# Survey of single layers that contain selenium with respect to work function and mean nearest-neighbour distance

The following table contains 16 single layers that contain selenium. For each, the work function and mean nearest-neighbour distance were computed with LDA in GPAW.

| crystal | work function (eV) | mean nearest-neighbour distance (Å) |
|---|---|---|
| InBiSe3 | 6.002 | 2.74 |
| ZrHfSn2Se8 | 5.936 | 2.65 |
| NbBiSe4 | 5.711 | 2.61 |
| TaNbBi2Se8 | 5.699 | 2.60 |
| ZrSnSe2S2 | 6.049 | 2.59 |
| PtTeSe | 4.992 | 2.57 |
| HfSnSe2S2 | 6.018 | 2.57 |
| GaInSe3 | 6.062 | 2.56 |
| ZrPtSe4 | 5.098 | 2.54 |
| Zr2VSe6 | 5.604 | 2.53 |
| TaMoSe4 | 5.660 | 2.52 |
| Nb4TeSe4S3 | 5.143 | 2.51 |
| HfTaSe2S2 | 5.238 | 2.50 |
| Ti2TeSe2S | 5.374 | 2.49 |
| ReMoSe4 | 4.511 | 2.48 |
| FeSe | 4.497 | 2.26 |

The work function ranges from 4.497 eV for FeSe to 6.062 eV for GaInSe3. Crystals with a larger mean nearest-neighbour distance tend to have a larger work function as well, although the relation is not strict. The tendency does not hold for NbBiSe4 and GaInSe3: with 2.61 Å the mean nearest-neighbour distance of NbBiSe4 is larger than the 2.56 Å of GaInSe3, while the work function of NbBiSe4, 5.711 eV, is smaller than that of GaInSe3, 6.062 eV. For the 3 crystals that contain tin, the work function averages 6.001 eV. The corresponding figure for the other crystals is 5.353 eV.